### Transverse speed of sound and formation energy of crystals of space group R32

The table below lists the transverse speed of sound and formation energy of 15 crystals of space group R32, as calculated with MACE-MPA-0 in MACE 0.3.16.

| crystal | transverse speed of sound (km/s) | formation energy (eV/atom) |
|---|---|---|
| AlGaS3 | 3.1 | -0.74 |
| ZnCdC2O6 | 2.9 | -1.55 |
| NaSr6LiIr2O12 | 2.8 | -2.25 |
| Al3InO6 | 4.7 | -2.75 |
| AlGaO3 | 4.8 | -2.57 |
| AlGaSe3 | 2.1 | -0.57 |
| AlIn2BO6 | 3.2 | -2.14 |
| LaSc2AlO6 | 3.3 | -3.33 |
| GaInSe3 | 1.1 | -0.40 |
| Hf2ZnHgO6 | 2.8 | -2.56 |
| Ba3Al3Si2Ge | 2.7 | -0.42 |
| Mn6TeSe5 | 2.1 | -0.35 |
| LiAgSb2O6 | 2.6 | -1.40 |
| LiCuBi2O6 | 2.1 | -1.13 |
| LiTa2AgO6 | 3.2 | -2.49 |

As a rule, those crystals whose formation energy is higher have a transverse speed of sound that is lower. Not every crystal fits. AlIn2BO6 has a higher formation energy than Hf2ZnHgO6 (-2.14 eV/atom against -2.56 eV/atom), but a higher transverse speed of sound (3.2 km/s against 2.8 km/s).

Not every crystal considered here is necessarily one that can be made, because calculations of this kind do not show this, and some exist only on paper.